Here we report the shear modulus, lattice parameter b and density for 6 crystals of space group C222 that contain phosphorus, all calculated with SevenNet-0 using SevenNet.

```
crystal      shear modulus (GPa)    b (Å)  density (g/cm³)
Al6P5N                        36  15.8668            2.456
Ga6P5N                        30  16.0674            4.213
Al4Ga2As4PN                   27  16.4791            4.045
In6P5N                        23  17.3132            4.875
In6AsP5                       28  17.9571            4.745
In6SbAsP4                     20  18.5418            4.906
```

The density and the lattice parameter b tend to rise together: a higher density usually comes with a larger lattice parameter b. Ga6P5N breaks the pattern relative to Al4Ga2As4PN. Its density is higher (4.213 g/cm³ against 4.045 g/cm³), while its lattice parameter b is smaller (16.0674 Å against 16.4791 Å). At 18.5418 Å, the lattice parameter b of In6SbAsP4 is the largest in the table. Al6P5N sits at the other end with 15.8668 Å. The mean lattice parameter b is 17.9374 Å among the 3 crystals that contain indium and 16.1378 Å among the others. The lattice parameter b rises steadily as one element moves down its group: Al6P5N 15.8668 Å, Ga6P5N 16.0674 Å, In6P5N 17.3132 Å.